Table of ionisation energy and electron affinity for sheets that contain sulfur

We calculate the ionisation energy and electron affinity of 7 sheets that contain sulfur with rev-vdW-DF2, using CP2K, and collect the results in the table below. The crystal structures were relaxed with PBE+D3(BJ) before these calculations.

```
crystal            form  ionisation energy (eV)  electron affinity (eV)
ZrSnS4         2 layers                    6.77                     6.6
Hf2TiS6        2 layers                    6.32                     5.8
Hf3Se2S4       2 layers                    6.09                     5.3
PtSeS      single layer                    5.97                     4.5
ZnPS3      single layer                    5.97                     3.8
MoS2           2 layers                    5.59                     4.4
PtSnSe2S2  single layer                    5.56                     4.8
```

ZrSnS4 has the highest ionisation energy in the table, 6.77 eV, and PtSnSe2S2 has the lowest, 5.56 eV. As the ionisation energy rises, the electron affinity tends to rise too. ZnPS3 and PtSnSe2S2 go against the tendency. The ionisation energy of ZnPS3 is higher (5.97 eV, compared with 5.56 eV), and still its electron affinity is smaller: 3.8 eV compared with 4.8 eV.